A comparison of bismuth-doped crystals that contain oxygen by gap between filled and empty levels and maximum atomic spin moment

This table contains 8 bismuth-doped crystals that contain oxygen together with their gap between filled and empty levels and maximum atomic spin moment. None of the values were taken from elsewhere, since I calculated all of them with r2SCAN in GPAW 26.7.0.

| crystal | crystal structure | defect | gap between filled and empty levels (eV) | max. spin moment of an atom (μB) |
|---|---|---|---|---|
| GeSnO4 | I-4m2 | Bi-doped, cell of 30 atoms | 0.00 | 0.191 |
| WPbO4 | P2_13 | Bi-doped, cell of 24 atoms | 0.00 | 0.191 |
| TiSnO3 | P4mm | Bi-doped, cell of 30 atoms | 0.00 | 0.197 |
| WSnO5 | C2 | Bi-doped, cell of 28 atoms | 0.00 | 0.165 |
| Si3GeO8 | Cmmm | Bi-doped, cell of 24 atoms | 0.08 | 0.173 |
| Zr3TiO8 | I-42m | Bi-doped, cell of 24 atoms | 0.29 | 0.176 |
| SnSiO4 | P2_1 | Bi-doped, cell of 24 atoms | 0.57 | 0.153 |
| HfVO4 | Pmn2_1 | Bi-doped, cell of 24 atoms | 0.64 | 1.012 |

I also checked whether the maximum atomic spin moment depends on the gap between filled and empty levels, but the values in the table show no clear link.